**Computed Fermi velocity and volume per atom of crystals that contain boron**

Here are 8 crystals that contain boron with their Fermi velocity and volume per atom, calculated with LDA using Quantum ESPRESSO. The average atomic mass column needs no calculation beyond the formula itself.

```json
[
  {"crystal": "NbWB2 (Amm2)", "mean atomic mass (u)": 74.59, "mean Fermi velocity (×10⁵ m/s)": 5.99, "volume per atom (Å³)": 10.5},
  {"crystal": "B2TeC (P3m1)", "mean atomic mass (u)": 40.31, "mean Fermi velocity (×10⁵ m/s)": 6.34, "volume per atom (Å³)": 12.2},
  {"crystal": "BSbN2 (P-6m2)", "mean atomic mass (u)": 40.15, "mean Fermi velocity (×10⁵ m/s)": 3.84, "volume per atom (Å³)": 11.6},
  {"crystal": "VB (rock salt)", "mean atomic mass (u)": 30.88, "mean Fermi velocity (×10⁵ m/s)": 4.44, "volume per atom (Å³)": 9.3},
  {"crystal": "BP (NiAs type)", "mean atomic mass (u)": 20.89, "mean Fermi velocity (×10⁵ m/s)": 10.44, "volume per atom (Å³)": 9.9},
  {"crystal": "BP (rock salt)", "mean atomic mass (u)": 20.89, "mean Fermi velocity (×10⁵ m/s)": 10.66, "volume per atom (Å³)": 9.8},
  {"crystal": "B2PN (P-3m1)", "mean atomic mass (u)": 16.65, "mean Fermi velocity (×10⁵ m/s)": 9.92, "volume per atom (Å³)": 7.5},
  {"crystal": "BN (WC type)", "mean atomic mass (u)": 12.41, "mean Fermi velocity (×10⁵ m/s)": 8.77, "volume per atom (Å³)": 5.7}
]
```

B2TeC has the largest volume per atom in the table, at 12.2 Å³, and BN the smallest, at 5.7 Å³. There is a tendency for a higher mean atomic mass to come with a larger volume per atom. Against this, VB has a higher mean atomic mass than BP (NiAs type) (30.88 u against 20.89 u), while its volume per atom is smaller: 9.3 Å³ against 9.9 Å³. A mean volume per atom of 8.3 Å³ holds for the 3 crystals that contain nitrogen, compared with 10.3 Å³ for the others.